Below you find the band gap and lattice parameter c of 6 crystals of space group Pmn2_1 that contain phosphorus. None of these values were measured. They were calculated with r2SCAN in GPAW.

```
crystal  band gap (eV)   c (Å)
B2PN               0.6  4.7451
Al3AsP2            1.6  5.5405
Ga2AsP             1.5  5.5678
Al2AsP             1.7  5.5753
AlInAsP            1.8  5.7921
In2AsP             0.5  5.9880
```

The lattice parameter c is largest for In2AsP. Its value is 5.9880 Å. The lattice parameter c is smallest for B2PN. Its value is 4.7451 Å. The band gap and the lattice parameter c do not follow each other in any clear way. Knowing one does not tell you the other in this table.